The minimum optical phonon frequency, mean nearest-neighbour distance, elastic constant C11 and elastic constant C33 of 13 crystals that contain antimony were computed with SevenNet-0. SevenNet was used for all runs, and the table shows the results.

| crystal | min. optical phonon at Γ (cm⁻¹) | mean nearest-neighbour distance (Å) | C11 (GPa) | C33 (GPa) |
|---|---|---|---|---|
| Sn3Sb (I-42d) | 24.39 | 3.0802 | 58.0 | 71.3 |
| GaIn3Sb2P2 (R3m) | 29.54 | 2.5988 | 63.6 | 72.0 |
| NiSb2O6 (P-31m) | 99.97 | 2.0346 | 267.8 | 136.0 |
| In3Sb2P (I4/mmm) | -94.77 | 2.8166 | 74.6 | 23.1 |
| CdSiSbN (P3m1) | 50.63 | 2.0686 | 74.5 | 118.4 |
| ScAl2SbO6 (R3) | 96.77 | 1.9575 | 287.2 | 214.4 |
| GaIn2Sb3 (P3m1) | 33.35 | 2.7876 | 53.9 | 58.1 |
| AlGaSbP (P3m1) | 70.41 | 2.4521 | 87.5 | 114.1 |
| Al4SbAs2P (R3m) | 43.88 | 2.4625 | 107.4 | 114.5 |
| AlInSbN (R3m) | 29.95 | 2.1405 | 65.3 | 70.4 |
| Al2Ga5SbAs6 (R3m) | 25.81 | 2.4898 | 90.4 | 97.3 |
| AlGa2Sb2As (I-4m2) | 32.93 | 2.7759 | 46.8 | 74.1 |
| Li2TaSbO6 (R3) | 166.67 | 1.9845 | 231.3 | 252.6 |

The minimum optical phonon frequency is highest for Li2TaSbO6 (166.67 cm⁻¹) and lowest for In3Sb2P (-94.77 cm⁻¹). Crystals with a higher minimum optical phonon frequency mostly have a higher elastic constant C33 as well. GaIn2Sb3 and Al2Ga5SbAs6 go against this. GaIn2Sb3 has a higher minimum optical phonon frequency (33.35 cm⁻¹ against 25.81 cm⁻¹), yet its elastic constant C33 is lower (58.1 GPa against 97.3 GPa). Negative entries in the phonon table mark imaginary frequencies. Where one appears, the structure is not stable in this form.